In this section I turn to 10 crystals of space group I-42d. Their minimum direct gaps, as listed below, come from calculations with GLLB-SC that I carried out in GPAW. The crystal structures used here had previously been relaxed with PBEsol. The mean atomic mass in the table is not a result of the calculations. It follows directly from the chemical formula.

| crystal | minimum direct gap (eV) | mean atomic mass (u) |
|---|---|---|
| SiO2 | 10.20 | 20 |
| GeO2 | 7.06 | 35 |
| MgGeN2 | 4.54 | 31 |
| LiAlTe2 | 3.95 | 72 |
| MgCdSe2 | 3.13 | 74 |
| AlCuTe2 | 2.45 | 86 |
| MgSnN2 | 2.44 | 43 |
| ZnGeP2 | 2.17 | 50 |
| SiTe2 | 2.02 | 94 |
| GaCuTe2 | 1.02 | 97 |

The minimum direct gap ranges from 1.02 eV for GaCuTe2 to 10.20 eV for SiO2. Looking down the table, I see that the crystals with a higher mean atomic mass mostly show a smaller minimum direct gap. Consider LiAlTe2 and MgSnN2. The mean atomic mass is 72 u for LiAlTe2 and 43 u for MgSnN2, so LiAlTe2 has the higher mean atomic mass. Its minimum direct gap, however, is larger: 3.95 eV, as against 2.44 eV. I have separated the 4 crystals that contain tellurium from the rest. Their mean minimum direct gap is 2.36 eV, against 4.92 eV for the others.